**Table of point defects in crystals that contain cobalt with density of states near the Fermi level and maximum atomic spin moment**

The numbers below are calculated, not measured: density of states near the Fermi level and maximum atomic spin moment for 6 point defects in crystals that contain cobalt, obtained with r2SCAN in the unnamed plane-wave code. The crystal structures were relaxed beforehand with LDA, not with the method used for these values.

```
crystal	crystal structure	defect	DOS within 0.4 eV of the Fermi level (states/eV per atom)	max. spin moment of an atom (μB)
Fe3CoNi8	P2/m	Ni vacancy (site 5 of 5), cell of 23 atoms	0.570	3.061
FeCoNi	Imm2	B interstitial, cell of 28 atoms	0.767	2.784
Fe3CoB2	Fmm2	16.7% Mn, +1.6% biaxial strain in the (010) plane	0.564	2.402
CoO	R-3m	O interstitial, cell of 29 atoms	0.454	2.397
Co3Pd	Pmm2	Ni-doped, cell of 32 atoms	0.715	2.006
CoNiCu2	P4mm	Au-doped, −3.6% biaxial strain in the (001) plane, cell of 36 atoms	0.643	1.859
```

There is no clear trend linking maximum atomic spin moment and density of states near the Fermi level among the entries here. The 3 crystals that contain iron have a mean maximum atomic spin moment of 2.749 μB, and the rest have a mean of 2.087 μB. If you sort by maximum atomic spin moment, the Ni vacancy in Fe3CoNi8 comes out on top with 3.061 μB and Au-doped CoNiCu2 at the bottom with 1.859 μB.